Computed density of states near the Fermi level, surface energy and work function for a set of films with (100) faces

For 8 films with (100) faces, the density of states near the Fermi level, surface energy and work function are given in the following table. The values were obtained from calculations with PBE in VASP.

| crystal | crystal structure | film | DOS within 0.2 eV of the Fermi level (states/eV per atom) | surface energy (J/m²) | work function (eV) |
|---|---|---|---|---|---|
| Sn(100) | I4_1/amd | 14.8 Å | 0.5 | 0.4 | 4.098 |
| CoPtSiGe(100) | P2_1 | 14.4 Å | 0.6 | 0.7 | 4.661 |
| TiAg(100) | P4/nmm | 10.2 Å | 0.8 | 1.6 | 3.615 |
| NbSiAs(100) | P4/nmm | 3.5 Å | 0.8 | 1.8 | 4.275 |
| HfSi(100) | Pnma | 3.4 Å | 0.9 | 2.4 | 3.190 |
| IrO2(100) | P4_2/mnm | 4.5 Å | 0.9 | 1.8 | 6.027 |
| NbPd3(100) | I4/mmm | 7.9 Å | 0.9 | 2.0 | 4.653 |
| Nb2W2Mo(100) | C2/m | 6.6 Å | 1.3 | 3.5 | 4.259 |

A clear link between surface energy and work function is not apparent in this set of crystals.